**Calculated band gaps of crystals with the zinc-blende structure**

The table below gives band gaps for 12 crystals with the zinc-blende structure, calculated with PBE0 using VASP 6.6.1. Before these calculations, all structures had been relaxed with PBE. The mean atomic mass is included for reference. It follows from the formula and involves no calculation of the crystal.

```
crystal  mean atomic mass (u)  band gap (eV)
InN                        64           1.05
ZnO                        41           2.98
BN                         12           6.55
CdO                        64           1.67
SiC                        20           3.01
GaAs                       72           1.64
AlSb                       74           2.55
AlN                        20           5.29
SiGe                       50           1.84
ScN                        29           4.36
BP                         21           2.68
AlP                        29           3.05
```

The largest band gap here is that of BN, 6.55 eV, and the smallest is that of InN, 1.05 eV. The band gap and the mean atomic mass mostly move in opposite directions: a larger band gap usually comes with a lower mean atomic mass. Compare AlSb with InN. Although AlSb has the larger band gap (2.55 eV, against 1.05 eV), its mean atomic mass of 74 u is higher than the 64 u of InN. The same happens for ScN and SiC. Although ScN has a larger band gap (4.36 eV, against 3.01 eV for SiC), its mean atomic mass is higher, at 29 u compared with 20 u.